### Calculated mean nearest-neighbour distance, minimum direct gap, electron affinity and surface energy of films that contain germanium

This table shows the mean nearest-neighbour distance, minimum direct gap, electron affinity and surface energy of 8 films that contain germanium. None of the values is measured: all were calculated in VASP with r2SCAN.

```
crystal          crystal structure    film  mean nearest-neighbour distance (Å)  minimum direct gap (eV)  electron affinity (eV)  surface energy (J/m²)
MgGeO3(001)                   Pnma   9.9 Å                                1.901                      2.5                     4.6                  1.530
TiGeO4(001)                 P2_1/c   7.4 Å                                1.843                      2.3                     4.6                  1.412
SiGeO4(100)                   Cmmm  15.3 Å                                1.777                      3.6                     4.8                  1.408
ZrGeO4(010)                 P2_1/c   7.0 Å                                1.871                      3.4                     4.4                  1.248
Ca2Ge(010)                    Pnma   9.6 Å                                2.946                      0.3                     2.6                  0.815
CdGeP2(110)                  I-42d   6.1 Å                                2.340                      0.8                     4.7                  0.746
CdCu2GeSe4(100)              I-42m   5.7 Å                                2.338                      1.0                     4.4                  0.659
Ge2TeSe(010)                    Cm   6.1 Å                                2.538                      1.0                     4.3                  0.357
```

The minimum direct gap ranges from 0.3 eV for Ca2Ge(010) to 3.6 eV for SiGeO4(100). There is a tendency in the table for the mean nearest-neighbour distance to be smaller where the minimum direct gap is larger.

An exception is MgGeO3(001). Its minimum direct gap (2.5 eV) is larger than that of TiGeO4(001) (2.3 eV), while its mean nearest-neighbour distance (1.901 Å) is larger than that of TiGeO4(001) (1.843 Å). On average, the minimum direct gap is 3.0 eV for the 4 crystals that contain oxygen and 0.8 eV for the rest.